**Electron affinity and band gap in films with (101) faces, computed values**

We ran PBE0@PBE calculations in GPAW for 6 films with (101) faces. The table shows the resulting electron affinity and band gap. Structure relaxation was a separate step. It used another method, PBE.

| crystal | crystal structure | film | electron affinity (eV) | band gap (eV) |
|---|---|---|---|---|
| PtS(101) | P4_2/mmc | 12.2 Å | 4.6 | 2.12 |
| Bi2SeO2(101) | I4/mmm | 11.2 Å | 2.8 | 2.75 |
| NaGaSe2(101) | I4/mcm | 7.4 Å | 2.9 | 3.53 |
| MgZnO2(101) | I4_1/amd | 7.7 Å | 3.4 | 3.81 |
| HfSnO4(101) | I4_1/amd | 9.7 Å | 3.7 | 4.37 |
| CaCdF4(101) | P4/mmm | 6.4 Å | 3.0 | 7.13 |

Plot band gap against electron affinity for these crystals. The points show no clear pattern. The electron affinity spans from 2.8 eV for Bi2SeO2(101) to 4.6 eV for PtS(101).